Mean nearest-neighbour distance and work function of selected films with (10-10) faces

Calculation setup: PBE, code CP2K 2026.2. The table gives mean nearest-neighbour distance and work function for 11 films with (10-10) faces.

| crystal | crystal structure | film | mean nearest-neighbour distance (Å) | work function (eV) |
|---|---|---|---|---|
| Pt3Te4Se2(10-10) | – | 10 Å, Se at the surface | 2.6446 | 5.4 |
| NbCo3(10-10) | P6_3/mmc | 9.0 Å | 2.4417 | 4.2 |
| PtTe2(10-10) | – | 10 Å, Te at the surface | 2.6991 | 4.5 |
| Pd(10-10) | – | 9 Å, Pd at the surface | 2.6595 | 5.1 |
| Ta3Mo3As2N4(10-10) | – | 8 Å, As at the surface | 2.2311 | 4.8 |
| Ni3Te2S(10-10) | – | 10 Å, S at the surface | 2.5298 | 5.2 |
| Ta4Nb2C3(10-10) | – | 8 Å, Nb at the surface | 2.1446 | 3.1 |
| GaB2P3(10-10) | – | 8 Å, Ga at the surface | 2.0352 | 4.4 |
| Pt(10-10) | hcp | 7.2 Å | 2.7505 | 5.7 |
| PdPt(10-10) | – | 9 Å, Pt at the surface | 2.6595 | 5.8 |
| Al7Pt6Si2(10-10) | – | 11 Å, Si at the surface | 2.4732 | 4.9 |

There is a positive tendency between work function and mean nearest-neighbour distance. Where the work function is larger, the mean nearest-neighbour distance is mostly larger too. Ni3Te2S(10-10) goes against this: its work function is larger than that of PtTe2(10-10) (5.2 eV against 4.5 eV), yet its mean nearest-neighbour distance is smaller (2.5298 Å against 2.6991 Å). The mean nearest-neighbour distance of Pt(10-10) is the largest in the set (2.7505 Å), and that of GaB2P3(10-10) is the smallest (2.0352 Å).